Calculated formation energy, maximum atomic spin moment and volume per atom of crystals that contain chromium

Listed below are 11 crystals that contain chromium together with their formation energy, maximum atomic spin moment and volume per atom. These values were obtained from calculations with PBE+U performed in VASP. The mean atomic mass given in the table was not a result of the calculations but followed directly from the chemical formula.

```
crystal       structure  formation energy (eV/atom)  max. spin moment of an atom (μB)  mean atomic mass (u)  volume per atom (Å³)
Li2Ti2CrO7       P2_1/m                       -2.83                               2.0                  22.8                 10.99
CrCo3Ag3O8         R-3m                       -1.10                               2.1                  45.4                 11.30
Li4CrNi3O8         R-3m                       -1.75                               2.2                  24.0                  8.82
Ti2Cr2O7           C2/m                       -2.74                               2.8                  28.3                 12.59
CsZnCrF6           Imma                       -2.98                               2.9                  40.5                 16.39
CrTlRhO4           C2/c                       -1.45                               2.9                  60.5                 14.57
Na3Cr4Co5O16         P1                       -1.75                               3.0                  29.6                 10.76
Ba3CrPdO6          C2/c                       -2.35                               3.7                  60.6                 16.06
Ta2Zn2Cr2O9          C2                       -2.51                               3.7                  49.4                 11.81
MnCrCuO4           Imma                       -1.78                               4.4                  33.5                 11.07
VMnCrO4            C2/c                       -2.38                               4.6                  31.7                 11.52
```

The volume per atom was largest for CsZnCrF6, at 16.39 Å³, and smallest for Li4CrNi3O8, at 8.82 Å³. The mean atomic mass and the volume per atom tended to rise together: where the mean atomic mass was higher, the volume per atom was usually larger as well. A comparison of CrCo3Ag3O8 and Ti2Cr2O7 gave a contrary result: CrCo3Ag3O8 had a higher mean atomic mass (45.4 u, against 28.3 u for Ti2Cr2O7), but its volume per atom was smaller (11.30 Å³, against 12.59 Å³).